**Computed elastic constant C12, elastic constant C13 and shear modulus for crystals that contain germanium**

Using PET-OMat-S as implemented in UPET, we computed the elastic constant C12, elastic constant C13 and shear modulus of 8 crystals that contain germanium. The table below summarizes these values.

| crystal | structure | C12 (GPa) | C13 (GPa) | shear modulus (GPa) |
|---|---|---|---|---|
| CaSiGe | R3m | 28.2 | 22 | 41.1 |
| NaMgGa2Ge2 | P3m1 | 64.1 | 26 | 9.3 |
| LaCdGe | P-6m2 | 49.0 | 29 | 36.7 |
| Lu2GeTe | I-42d | 37.5 | 36 | 3.4 |
| ZrAgGe | I4/mmm | 109.5 | 58 | 55.3 |
| NbMoGe4 | P4/mmm | 116.4 | 65 | 105.7 |
| Li2MoGeO6 | R-3 | 61.8 | 95 | 103.6 |
| Zn2Ru4GeSn | P4/mmm | 136.8 | 135 | 72.3 |

The highest elastic constant C12 in the table belongs to Zn2Ru4GeSn (136.8 GPa), and the lowest belongs to CaSiGe (28.2 GPa). The elastic constant C13 and the elastic constant C12 largely move together, so a higher elastic constant C13 mostly comes with a higher elastic constant C12. Compare Lu2GeTe with NaMgGa2Ge2. The elastic constant C13 is higher for Lu2GeTe (36 GPa against 26 GPa), but the elastic constant C12 of Lu2GeTe is lower (37.5 GPa against 64.1 GPa).